## Table of minimum direct gaps, crystals that contain lead

For 12 crystals that contain lead I calculated minimum direct gaps with HSE03. The runs were done in the unnamed code, and the results are in the table. Structures were not relaxed at this level but taken from a PBEsol relaxation. Mean atomic mass comes from the formula alone, not from the calculations.

<table>
<tr><th>crystal</th><th>structure</th><th>mean atomic mass (u)</th><th>minimum direct gap (eV)</th></tr>
<tr><td>Ca2PbF6</td><td>P-3m1</td><td>44.59</td><td>6.08</td></tr>
<tr><td>PbSO4</td><td>Pmn2_1</td><td>50.54</td><td>5.38</td></tr>
<tr><td>SrZrTiPbO6</td><td>Pmm2</td><td>52.99</td><td>4.18</td></tr>
<tr><td>ZrTiPb2O6</td><td>Fm-3m</td><td>64.95</td><td>3.72</td></tr>
<tr><td>HfTiPb2O6</td><td>Pmm2</td><td>73.68</td><td>3.43</td></tr>
<tr><td>BaSrZrPbO6</td><td>Pmmm</td><td>61.94</td><td>3.26</td></tr>
<tr><td>SrTi2PbO6</td><td>P4/mmm</td><td>48.65</td><td>3.18</td></tr>
<tr><td>Hf2SnPbO6</td><td>P4/mmm</td><td>77.89</td><td>2.83</td></tr>
<tr><td>TiSnPb2O6</td><td>P4/mmm</td><td>67.70</td><td>2.82</td></tr>
<tr><td>PbTiO3</td><td>cubic perovskite</td><td>60.61</td><td>2.51</td></tr>
<tr><td>TiSnPb2O6</td><td>P2_1/c</td><td>67.70</td><td>2.47</td></tr>
<tr><td>SiGe2PbO8</td><td>Cmm2</td><td>42.38</td><td>2.30</td></tr>
</table>

There is no discernible trend of minimum direct gap with mean atomic mass among these entries. 3 of the crystals contain tin. Their mean minimum direct gap is 2.71 eV, compared with 3.78 eV for the rest.